**Lattice parameter a and density of states near the Fermi level of crystals of the WC type**

The table lists the lattice parameter a and density of states near the Fermi level of 10 crystals of the WC type. All values were calculated with optB86b-vdW in VASP.

| crystal | a (Å) | DOS within 0.2 eV of the Fermi level (states/eV per atom) |
|---|---|---|
| MnCo | 2.4481 | 1.350 |
| MgCo | 2.7697 | 1.338 |
| CdCo | 2.8117 | 1.320 |
| ZnCo | 2.5808 | 1.166 |
| CoAg | 2.6844 | 1.125 |
| CoCu | 2.4769 | 1.053 |
| CoPt | 2.7006 | 1.022 |
| TaAl | 2.9227 | 0.504 |
| SiC | 2.8653 | 0.289 |
| NbN | 2.9638 | 0.111 |

In most cases, the lattice parameter a is smaller where the density of states near the Fermi level is higher. This is a tendency, not a rule. The trend does not hold for MgCo and CoCu. Density of states near the Fermi level: 1.338 states/eV per atom for MgCo, 1.053 states/eV per atom for CoCu. Lattice parameter a: 2.7697 Å for MgCo, 2.4769 Å for CoCu. So MgCo has the higher density of states near the Fermi level, but its lattice parameter a is larger. Likewise, CdCo has a higher density of states near the Fermi level than CoAg, 1.320 states/eV per atom against 1.125 states/eV per atom, but a larger lattice parameter a, 2.8117 Å against 2.6844 Å.